Results for crystals of two elements: density of states near the Fermi level and Fermi velocity

Below are density of states near the Fermi level and Fermi velocity for 11 crystals of two elements, as obtained from calculations with LDA in CP2K. The crystal structures were relaxed with PBEsol beforehand. The mean atomic mass is not a calculated result. It follows from the chemical formula.

| crystal | mean atomic mass (u) | DOS within 0.2 eV of the Fermi level (states/eV per atom) | mean Fermi velocity (×10⁵ m/s) |
|---|---|---|---|
| NiSi (Pmmn) | 43.4 | 0.28 | 5.9 |
| YGa2 (P6/mmm) | 76.1 | 0.41 | 6.4 |
| AlNi (CsCl type) | 42.8 | 0.41 | 7.0 |
| Ge3Sn (Fm-3m) | 84.1 | 0.52 | 12.3 |
| LaIn3 (Cu3Au type) | 120.8 | 0.54 | 4.8 |
| Fe2Co (Fmmm) | 56.9 | 0.65 | 4.1 |
| CrB (Cmcm) | 31.4 | 0.67 | 3.4 |
| GaFe3 (Fm-3m) | 59.3 | 0.95 | 2.6 |
| MnFe (CsCl type) | 55.4 | 1.07 | 3.4 |
| TiCo3 (Cu3Au type) | 56.2 | 1.13 | 2.5 |
| Sc3In (Cu3Au type) | 62.4 | 1.75 | 1.8 |

- The data show a tendency for Fermi velocity to decrease as density of states near the Fermi level increases: entries with a higher density of states near the Fermi level mostly have a lower Fermi velocity.
- Compared with NiSi, Ge3Sn has a higher density of states near the Fermi level (0.52 states/eV per atom against 0.28 states/eV per atom) but a higher Fermi velocity (12.3 ×10⁵ m/s against 5.9 ×10⁵ m/s), contrary to the tendency.
- Of all entries, Sc3In shows the highest density of states near the Fermi level (1.75 states/eV per atom) and NiSi the lowest (0.28 states/eV per atom).